Crystals of space group R-3m that contain nitrogen compared by mean nearest-neighbour distance and minimum direct gap

We calculated the mean nearest-neighbour distance and minimum direct gap for 9 crystals of space group R-3m that contain nitrogen, using PBEsol in CP2K 2026.2, and collected the results in the table that follows.

| crystal | mean nearest-neighbour distance (Å) | minimum direct gap (eV) |
|---|---|---|
| LiN3 | 1.4452 | 4.10 |
| NaN3 | 1.5271 | 4.34 |
| KN3 | 1.6005 | 4.52 |
| RbN3 | 1.6524 | 4.36 |
| CaCN2 | 1.5409 | 4.24 |
| GaInN2 | 2.2025 | 0.42 |
| Si5GeN8 | 1.8278 | 2.38 |
| MgTiN2 | 2.1124 | 1.46 |
| Sr2IN | 2.8527 | 2.07 |

On the whole, the larger the mean nearest-neighbour distance, the smaller the minimum direct gap, as a rule rather than without fail. An exception is KN3: its mean nearest-neighbour distance is larger than that of LiN3 (1.6005 Å against 1.4452 Å), yet its minimum direct gap is larger (4.52 eV against 4.10 eV).